## Table of density of states near the Fermi level and defect formation energy for tantalum interstitials

Here you will find 9 tantalum interstitials, each with its density of states near the Fermi level and defect formation energy as calculated in VASP 6.6.1 at the PBE level.

| crystal | crystal structure | defect | DOS within 0.4 eV of the Fermi level (states/eV per atom) | defect formation energy (eV) |
|---|---|---|---|---|
| Sr2TiTaO6 | P4/mmm | Ta interstitial, cell of 31 atoms | 0.26 | 8.12 |
| Ta2AsP | Imm2 | Ta interstitial, cell of 37 atoms | 0.31 | 6.90 |
| ZrTaB2 | R-3m | Ta interstitial, cell of 29 atoms | 0.31 | 4.26 |
| TaC | P6_3/mmc | Ta interstitial, cell of 33 atoms | 0.38 | 6.24 |
| Ta2N | P-31m | Ta interstitial, cell of 28 atoms | 0.44 | 11.24 |
| TaWMoP3 | P3m1 | Ta interstitial, cell of 25 atoms | 0.46 | 6.69 |
| TaNbN | Cm | Ta interstitial, cell of 28 atoms | 0.47 | 9.01 |
| TaAl | P4/mmm | Ta interstitial, cell of 33 atoms | 0.52 | 4.52 |
| Ta | bcc | Ta interstitial, cell of 33 atoms | 1.06 | 6.81 |

The density of states near the Fermi level ranges from 0.26 states/eV per atom for the Ta interstitial in Sr2TiTaO6 up to 1.06 states/eV per atom for the Ta interstitial in Ta. Knowing the density of states near the Fermi level of a crystal in this table tells you little about its defect formation energy. Each defect is neutral, and its energy is taken relative to the pure elements, with which atoms are exchanged.